# Values of density, volume per atom and band gap for crystals with the rock-salt structure

Calculations with LDA in the unnamed code gave density, volume per atom and band gap for 9 crystals with the rock-salt structure. The table collects the results.

| crystal | density (g/cm³) | volume per atom (Å³) | band gap (eV) |
|---|---|---|---|
| BN | 4.0 | 5.17 | 1.60 |
| PbSb | 9.2 | 29.83 | 0.00 |
| CaS | 2.8 | 21.53 | 1.97 |
| CaSe | 4.1 | 24.27 | 1.71 |
| InSb | 7.3 | 26.74 | 0.00 |
| TiN | 5.7 | 9.09 | 0.00 |
| CaO | 3.6 | 13.04 | 3.45 |
| TlCl | 6.7 | 29.75 | 1.73 |
| ReSb | 13.2 | 19.37 | 0.00 |

One element moves down its group in CaO 3.45 eV, CaS 1.97 eV, CaSe 1.71 eV. The band gap declines at every step. The table shows a tendency. As the band gap grows, the density mostly falls.

The tendency fails for TlCl and BN. The band gap is 1.73 eV for TlCl and 1.60 eV for BN. The density is 6.7 g/cm³ for TlCl and 4.0 g/cm³ for BN, so that of TlCl is higher. Averaged over the 3 crystals that contain calcium, the band gap is 2.38 eV. Averaged over the others, it is 0.56 eV. LDA tends to give band gaps below the measured values.